This table holds calculated values of the density of states near the Fermi level and work function for 11 films that contain tantalum. All calculations used vdW-DF-cx and were run in SIESTA 5.4.2. The crystal structures were relaxed beforehand with PBEsol, a different method from the one used for these values.

| crystal | crystal structure | film | DOS within 0.2 eV of the Fermi level (states/eV per atom) | work function (eV) |
|---|---|---|---|---|
| TiTa2N3(001) | I4/mmm | 19.5 Å | 0.421 | 2.79 |
| TiTaSi2(010) | P-6m2 | 8.7 Å | 0.681 | 3.29 |
| TaNb3C4(11-20) | R-3m | 7.9 Å | 0.519 | 3.79 |
| ZrTa2C3(10-10) | P-3m1 | 11.0 Å | 0.277 | 4.10 |
| Ta2AsP(11-20) | – | 10 Å, As at the surface | 0.537 | 4.21 |
| TaV2MoC4(010) | C2/m | 6.0 Å | 0.677 | 4.23 |
| Ta2NbGe6(001) | C222 | 6.8 Å | 0.935 | 4.26 |
| TiTaSi4(100) | Amm2 | 5.3 Å | 0.617 | 4.45 |
| TaNi3(100) | Pmmn | 6.3 Å | 0.436 | 4.52 |
| TaW2Mo3(010) | Cmm2 | 6.7 Å | 0.860 | 4.57 |
| TaSiC2(10-10) | P6_3mc | 13.9 Å | 0.247 | 4.66 |

- Ta2NbGe6(001) has the highest density of states near the Fermi level in the table, 0.935 states/eV per atom, and TaSiC2(10-10) the lowest, 0.247 states/eV per atom.
- Sorting by the work function does not put the density of states near the Fermi level in any recognisable order here.
- Although the work function of TaNi3(100) (4.52 eV) is close to that of TaW2Mo3(010) (4.57 eV), their density of states near the Fermi level differs clearly, 0.436 states/eV per atom for TaNi3(100) and 0.860 states/eV per atom for TaW2Mo3(010).